## A table of density and volume per atom for crystals of two elements

The table below collects the density and volume per atom for 8 crystals of two elements, computed with EAM in LAMMPS 22 Jul 2025. Keep in mind that the mean atomic mass is not an output of the calculations, because the formula fixes it.

| crystal | mean atomic mass (u) | density (g/cm³) | volume per atom (Å³) |
|---|---|---|---|
| TiW (P2_1/m) | 115.85 | 11.365 | 16.927 |
| PtW3 (Pm-3n) | 186.65 | 18.713 | 16.563 |
| TiW3 (Fm-3m) | 149.85 | 15.238 | 16.329 |
| FePt2 (I4/mmm) | 148.67 | 18.306 | 13.486 |
| NiPt (P-3m1) | 126.89 | 16.358 | 12.881 |
| TiNi3 (P6_3/mmc) | 55.99 | 7.583 | 12.260 |
| Fe3Co (P4/mmm) | 56.62 | 8.149 | 11.537 |
| Fe2Co (Fmmm) | 56.87 | 8.230 | 11.476 |

If we look down the volume per atom column, TiW has the largest volume per atom, 16.927 Å³, while Fe2Co has the smallest volume per atom, 11.476 Å³. Most of the time, the crystal with the higher mean atomic mass is also the one with the larger volume per atom. One exception is TiW3 against TiW: TiW3 has the higher mean atomic mass (149.85 u against 115.85 u), yet its volume per atom is smaller, 16.329 Å³ against 16.927 Å³. Averaging the volume per atom over the 3 crystals that contain tungsten gives 16.606 Å³. Over the others it gives 12.328 Å³.